**Overview of the calculated lattice parameter b, Drude plasma energy and lattice parameter a of crystals of space group Imm2**

For 9 crystals of space group Imm2, the lattice parameter b, Drude plasma energy and lattice parameter a were calculated with PBEsol. The calculations were performed with GPAW 26.7.0, and the results are collected in the table. The mean atomic mass is given for reference and is derived from the chemical formula alone.

| crystal | b (Å) | Drude plasma energy (eV) | mean atomic mass (u) | a (Å) |
|---|---|---|---|---|
| HfTaWC3 | 4.4640 | 6.394 | 96.6 | 3.1426 |
| HfTaNbC3 | 4.4982 | 6.290 | 81.4 | 3.1779 |
| HfTaMoC3 | 4.4656 | 5.622 | 81.9 | 3.1466 |
| TaWN2 | 5.7196 | 5.364 | 98.2 | 2.8954 |
| HfTaVC3 | 4.4321 | 5.034 | 74.4 | 3.1204 |
| TaMoN2 | 5.6769 | 4.910 | 76.2 | 2.9026 |
| NbWC2 | 5.6950 | 4.588 | 75.2 | 2.9455 |
| TaWC2 | 5.7050 | 4.475 | 97.2 | 2.9482 |
| WMoC2 | 5.6311 | 3.796 | 76.0 | 2.8945 |

Of the crystals listed, HfTaWC3 has the highest Drude plasma energy (6.394 eV) and WMoC2 the lowest Drude plasma energy (3.796 eV). In general, a larger lattice parameter a is accompanied by a higher Drude plasma energy. This trend is not followed by TaWC2 and TaWN2. For TaWC2, the lattice parameter a is 2.9482 Å and the Drude plasma energy is 4.475 eV, while for TaWN2 they are 2.8954 Å and 5.364 eV. Thus the lattice parameter a of TaWC2 is larger, but its Drude plasma energy is lower. The lattice parameter a of TaMoN2 is 2.9026 Å, close to the 2.8945 Å of WMoC2, whereas the Drude plasma energy is 4.910 eV for TaMoN2 and 3.796 eV for WMoC2.

Whether every one of these crystals can be synthesised cannot be determined from such calculations, and some are known only as hypothetical structures.